The ionisation energy, band gap and electron affinity of films that contain magnesium

Calculations with rSCAN in VASP gave the ionisation energy, band gap and electron affinity of 7 films that contain magnesium. The table below shows the results. The crystal structures had been relaxed with PBE before these calculations.

```
crystal          crystal structure    film  ionisation energy (eV)  band gap (eV)  electron affinity (eV)
Mg5Se2S3(11-20)                R3m   6.2 Å                    6.35          3.359                   2.987
MgTe(110)              zinc blende  20.7 Å                    6.17          2.956                   3.215
MgO(10-10)                P6_3/mmc   9.1 Å                    5.61          3.574                   2.037
MgHg2Te2Se(100)              I-4m2   6.9 Å                    5.47          1.034                   4.435
MgZnO2(11-20)                 R-3m   9.1 Å                    5.13          1.538                   3.593
Mg2GeSe3(11-20)              P-3m1   7.9 Å                    5.12          1.494                   3.625
SrMg2N2(11-20)               P-3m1   5.5 Å                    3.44          0.392                   3.048
```

Crystals with a larger band gap mostly have a higher ionisation energy as well. MgO(10-10) goes against this tendency when set beside Mg5Se2S3(11-20). Its band gap is larger (3.574 eV against 3.359 eV). Its ionisation energy is lower (5.61 eV against 6.35 eV). Among these crystals, the band gap is largest for MgO(10-10) and smallest for SrMg2N2(11-20). The values are 3.574 eV and 0.392 eV.